The table below lists the lattice parameter a, density of states near the Fermi level and formation energy of 10 crystals of space group Pmc2_1 that contain silicon, as calculated with PBE in the unnamed code. It should be kept in mind that the mean atomic mass follows from the composition and was not calculated.

```
crystal  a (Å)  DOS within 0.2 eV of the Fermi level (states/eV per atom)  mean atomic mass (u)  formation energy (eV/atom)
TaPt2Si  4.504                                                        0.5                 149.8                       −0.59
Pt2SiSn  3.810                                                        0.3                 134.2                       −0.52
NbWSi2   4.131                                                        0.7                  83.2                       −0.27
ZrWSi2   3.987                                                        0.7                  82.8                       −0.36
HfNbSi2  3.765                                                        0.5                  81.9                       −0.68
VWSi2    4.049                                                        0.6                  72.7                       −0.23
TiWSi2   3.958                                                        0.7                  72.0                       −0.37
Ni2SiGe  3.453                                                        0.3                  54.5                       −0.38
TiPdSi2  3.744                                                        0.4                  52.6                       −0.49
ScNbSi2  3.730                                                        0.3                  48.5                       −0.73
```

A tendency is apparent: where the formation energy is higher, the density of states near the Fermi level is usually higher as well. One exception is Ni2SiGe, compared with HfNbSi2. Although the formation energy of Ni2SiGe is higher (−0.38 eV/atom against −0.68 eV/atom), its density of states near the Fermi level (0.3 states/eV per atom) is lower than that of HfNbSi2 (0.5 states/eV per atom).

Another case of this kind is found in VWSi2 and ZrWSi2. The formation energy of VWSi2, −0.23 eV/atom, is higher than that of ZrWSi2, −0.36 eV/atom. Nevertheless, the density of states near the Fermi level of VWSi2 (0.6 states/eV per atom) is lower than that of ZrWSi2 (0.7 states/eV per atom). The formation energy ranges from −0.73 eV/atom for ScNbSi2 to −0.23 eV/atom for VWSi2.